The volume per atom, maximum atomic spin moment and formation energy of 14 crystals that contain lanthanum follow. They were calculated with VASP, using PBE. Mean atomic mass comes from the chemical formula alone, not from the calculations.

```
crystal,volume per atom (Å³),max. spin moment of an atom (μB),formation energy (eV/atom),mean atomic mass (u)
La4ZnCo (F-43m),28.0,0.0,-0.17,113.3
La4Fe3Sn8 (Pmm2),25.6,1.9,-0.44,111.5
La2FeMoGe2 (P-4m2),22.0,2.4,-0.38,95.8
La3CrSiGe (Pnma),26.9,3.1,-0.45,94.9
LaGaCo2 (Pnma),17.8,0.0,-0.21,81.6
La2Mn3Cu9As7 (Pm),16.4,3.9,-0.35,73.3
La2Ni12As7 (P-6),14.4,0.0,-0.53,71.7
LaGaFe3Ni2 (P6_3/mmc),14.8,2.3,-0.16,70.5
LaPrAl2Si2 (Imm2),22.4,2.0,-0.67,65.0
La2Co3Ni9P7 (P-6),12.9,0.0,-0.72,57.1
La3Ni8B6 (Fmmm),12.3,0.0,-0.34,55.9
La2Fe9Co3P7 (P-6),12.5,0.3,-0.65,55.9
NaLaRu2O6 (P4/mmm),12.2,0.4,-1.69,46.0
LaCr4C4 (P4_2/n),10.8,0.8,0.01,43.9
```

Sorting by formation energy gives no clear order in the mean atomic mass. The formation energy is highest for LaCr4C4, 0.01 eV/atom, and lowest for NaLaRu2O6, −1.69 eV/atom.